For 12 crystals that contain potassium I have computed the band gaps with PBEsol+D3, using SIESTA. The results are collected in the table below. I did not relax the structures with the method used for the properties but beforehand, with r2SCAN. The column of mean atomic masses stands apart from the others: its values follow from the composition alone.

| crystal | structure | mean atomic mass (u) | band gap (eV) |
|---|---|---|---|
| K2CaC2O6 | R-3m | 22 | 4.4 |
| KBrO3 | R3m | 33 | 3.7 |
| RbKNaInCl6 | F-43m | 48 | 3.0 |
| KSbO3 | R-3 | 42 | 2.9 |
| RbKLiInCl6 | F-43m | 46 | 2.7 |
| KH2N | P4_2/ncm | 14 | 2.5 |
| K2SnCl6 | Fm-3m | 46 | 2.3 |
| K2TeBr6 | Fm-3m | 76 | 1.9 |
| K2SeBr6 | Fm-3m | 71 | 1.5 |
| K2SnBr6 | Fm-3m | 75 | 1.1 |
| RbKInAgCl6 | F-43m | 56 | 0.9 |
| RbKInCuCl6 | F-43m | 52 | 0.0 |

I find that mean atomic mass and band gap tend to move in opposite directions: where the mean atomic mass is higher, the band gap is usually smaller. Consider K2TeBr6 and RbKInCuCl6. The mean atomic mass is 76 u for K2TeBr6 and 52 u for RbKInCuCl6, so K2TeBr6 has the higher mean atomic mass. Its band gap, however, is larger: 1.9 eV, as against 0.0 eV. No crystal in the table exceeds K2CaC2O6 in band gap (4.4 eV), and none falls below RbKInCuCl6 (0.0 eV). The 3 crystals that contain oxygen have a mean band gap of 3.7 eV, the others one of 1.8 eV.